The table below lists the lattice parameter a, minimum optical phonon frequency and basal-plane product of resistivity and mean free path of 8 crystals of space group P3m1 that contain iridium. I calculate all values with PBEsol in the unnamed code.

| crystal | a (Å) | min. optical phonon at Γ (cm⁻¹) | basal-plane product of resistivity and mean free path (×10⁻¹⁶ Ω m²) |
|---|---|---|---|
| Pt2RhIr | 2.725 | 57 | 4.42 |
| AgRhIr2 | 2.720 | 68 | 5.18 |
| AgIrRuMo | 2.738 | 67 | 6.16 |
| TiAgIrRu | 2.739 | -61 | 6.56 |
| CuAgRhIr | 2.699 | 58 | 6.76 |
| AlCuIr2 | 2.724 | 90 | 8.81 |
| AlCuIr | 2.758 | 96 | 9.57 |
| Al3NiIrRu | 4.169 | 155 | 13.10 |

On the whole, the basal-plane product of resistivity and mean free path rises with the minimum optical phonon frequency: where the minimum optical phonon frequency is higher, the basal-plane product of resistivity and mean free path tends to be larger too. Against this tendency, AgRhIr2 has a higher minimum optical phonon frequency than TiAgIrRu (68 cm⁻¹ against -61 cm⁻¹) and yet a smaller basal-plane product of resistivity and mean free path (5.18 ×10⁻¹⁶ Ω m² against 6.56 ×10⁻¹⁶ Ω m²).

Of all the crystals here, Al3NiIrRu comes out with the highest minimum optical phonon frequency (155 cm⁻¹), while TiAgIrRu has the lowest (-61 cm⁻¹). The crystals that contain aluminium (3 of them) have a mean minimum optical phonon frequency of 114 cm⁻¹, the others one of 38 cm⁻¹.

Some frequencies in the table carry a minus sign. These are imaginary frequencies, and they show that the structure is not stable in this form.